# Crystals of three elements: Poisson's ratio, Grüneisen parameter, heat capacity at 300 K and elastic constant C12

What we had here were 10 crystals of three elements, and for each of them we calculated the Poisson's ratio, Grüneisen parameter, heat capacity at 300 K and elastic constant C12 with PET-OMAD-S, using UPET 0.3.1.

| crystal | structure | Poisson's ratio | Grüneisen parameter at 300 K | isobaric heat capacity at 300 K (J/(K·mol of atoms)) | C12 (GPa) |
|---|---|---|---|---|---|
| Sr2RuH6 | Fm-3m | 0.242 | 1.381 | 13.01 | 24.2 |
| BeSO4 | I-4 | 0.090 | 0.318 | 14.40 | -22.7 |
| Sc2InN3 | P-3m1 | 0.256 | 1.846 | 20.08 | 118.7 |
| Nb2BAs | P6_3/mmc | 0.242 | 1.420 | 21.00 | 99.8 |
| MgBeSe2 | P3m1 | 0.298 | 0.712 | 21.91 | 39.5 |
| In2AsP | R3m | 0.296 | 0.670 | 23.31 | 40.7 |
| LiIn2Pd | Heusler | 0.351 | 2.103 | 24.36 | 72.6 |
| Sr3PbO | Pm-3m | 0.173 | 1.521 | 24.36 | 22.4 |
| SrCd2Si2 | I4/mmm | 0.304 | 2.263 | 24.60 | 33.4 |
| HfGaNi2 | Heusler | 0.397 | 2.331 | 24.62 | 144.5 |

- Looking down the Poisson's ratio column, HfGaNi2 came out on top with 0.397, while BeSO4 was at the other end with 0.090.
- We saw Poisson's ratio follow heat capacity at 300 K in the main, so that a higher heat capacity at 300 K usually went with a higher Poisson's ratio.
- Take Sr3PbO and Sc2InN3. Sr3PbO had a higher heat capacity at 300 K (24.36 J/(K·mol of atoms) vs. 20.08 J/(K·mol of atoms)) but a lower Poisson's ratio (0.173 vs. 0.256), which went against the trend.
- With almost equal heat capacities at 300 K (24.36 J/(K·mol of atoms) for Sr3PbO, 24.60 J/(K·mol of atoms) for SrCd2Si2), the two still differed clearly in Poisson's ratio, 0.173 against 0.304.